The following 9 crystals that contain aluminium were calculated with PBE in VASP, and the table reports their transverse speed of sound, static permittivity, minimum direct gap and refractive index.

```
crystal                    transverse speed of sound (km/s)  static relative permittivity  minimum direct gap (eV)  long-wavelength refractive index
Sc2AlInN4 (Cm)                                        4.781                            48                     1.60                              2.96
AlAs (zinc blende)                                    3.327                            12                     1.76                              3.09
AlGa2P3 (I-4m2)                                       3.801                            12                     1.78                              3.12
Al2SeS (Pmn2_1)                                       2.572                             9                     1.80                              2.50
Al5As3P2 (R3m)                                        3.694                            11                     2.03                              2.99
Al4AsP3 (R3m)                                         4.122                            11                     2.25                              2.91
ScAl2InO6 (R3)                                        4.374                            15                     3.47                              2.05
LaAlO3 (cubic perovskite)                             4.489                            41                     3.62                              2.19
AlAsO3 (R3m)                                          3.135                             9                     4.52                              1.99
```

Crystals with a higher static permittivity tend to have a higher transverse speed of sound as well, although the trend is not without exceptions. One departure concerns AlAs and Al4AsP3. The static permittivity is 12 for AlAs and 11 for Al4AsP3, while the transverse speed of sound is 3.327 km/s and 4.122 km/s respectively, so the transverse speed of sound of AlAs is lower despite the higher static permittivity. The highest transverse speed of sound in the table belongs to Sc2AlInN4 (4.781 km/s), and the lowest to Al2SeS (2.572 km/s).